Net spin moment per atom, degree of spin polarisation near the Fermi level and density of states near the Fermi level for a set of crystals of four elements

Values of net spin moment per atom, degree of spin polarisation near the Fermi level and density of states near the Fermi level were computed with rSCAN in GPAW for 8 crystals of four elements. They are listed below. Structural relaxation had been carried out beforehand with PBEsol.

```
crystal           net moment per atom (μB)  degree of spin polarisation (%)  DOS within 0.2 eV of the Fermi level (states/eV per atom)
CoNiPtRu (Pmmm)                       1.26                             18.7                                                      0.642
FeCoNiPt (Pmmm)                       1.49                             39.9                                                      0.486
SrLa2FeO6 (R-3)                       0.40                             99.9                                                      0.426
Fe2BiSbO6 (R3)                        0.95                             31.7                                                      0.352
Fe2BiAsO6 (R3)                        0.96                             26.7                                                      0.304
CoCuAgSn (F-43m)                      0.39                             17.2                                                      0.298
Li2TiNiS4 (P2/m)                      0.25                             70.6                                                      0.144
TiWCN (P3m1)                          0.24                             28.2                                                      0.138
```

The net spin moment per atom ranges from 0.24 μB for TiWCN to 1.49 μB for FeCoNiPt. The net spin moment per atom and the density of states near the Fermi level tend to increase together: crystals with a larger net spin moment per atom mostly have a higher density of states near the Fermi level. One exception is Fe2BiAsO6. Its net spin moment per atom is larger than that of SrLa2FeO6 (0.96 μB against 0.40 μB), but its density of states near the Fermi level, 0.304 states/eV per atom, is lower than that of SrLa2FeO6, 0.426 states/eV per atom. The 3 crystals that contain cobalt have a mean net spin moment per atom of 1.05 μB. For the others, the mean is 0.56 μB.